**Bulk modulus, lattice parameter a and elastic constant C11 in crystals of space group Im-3**

We use UPET 0.3.1 to calculate, with PET-OMat-S, the bulk modulus, lattice parameter a and elastic constant C11 of 9 crystals of space group Im-3. The table collects the results.

```
crystal	bulk modulus (GPa)	a (Å)	C11 (GPa)
IrBi3	75.95	9.82	144
NaNi4Sb12	74.77	9.29	131
IrP3	170.65	8.07	330
TiGa12	56.08	7.77	69
NbGa12	63.36	7.76	83
Ga12W	51.11	7.72	77
Ga12Mo	9.36	7.71	30
NbAl12	80.02	7.67	131
TaAl12	83.11	7.67	136
```

We find the highest bulk modulus for IrP3, at 170.65 GPa, and the lowest bulk modulus for Ga12Mo, at 9.36 GPa. On the whole, the crystals with the higher elastic constant C11 also have the higher bulk modulus. IrBi3 and NbAl12 break the tendency. The elastic constant C11 is higher for IrBi3 (144 GPa, against 131 GPa), while the bulk modulus is lower for IrBi3 (75.95 GPa, against 80.02 GPa). If we take the 4 crystals that contain gallium, their bulk modulus averages 44.98 GPa. The rest average 96.90 GPa.